## Calculated lattice parameter c, minimum direct gap and volume per atom of crystals of space group P-4m2 that contain arsenic

For 6 crystals of space group P-4m2 that contain arsenic, lattice parameter c, minimum direct gap and volume per atom were computed. The method was MS2, and the program was GPAW. The table shows the results.

| crystal | c (Å) | minimum direct gap (eV) | volume per atom (Å³) |
|---|---|---|---|
| Ga2SbAs | 5.8989 | 0.2 | 25.69 |
| GaBAs2 | 5.3819 | 1.0 | 17.95 |
| AlBAs2 | 5.4125 | 1.1 | 18.04 |
| AlInAs2 | 5.8812 | 1.2 | 25.35 |
| Ga2AsP | 5.5905 | 1.5 | 21.81 |
| Al2AsP | 5.5789 | 1.8 | 21.70 |

The lattice parameter c and the volume per atom rank the crystals the same way, without exception. The lattice parameter c is largest for Ga2SbAs (5.8989 Å) and smallest for GaBAs2 (5.3819 Å).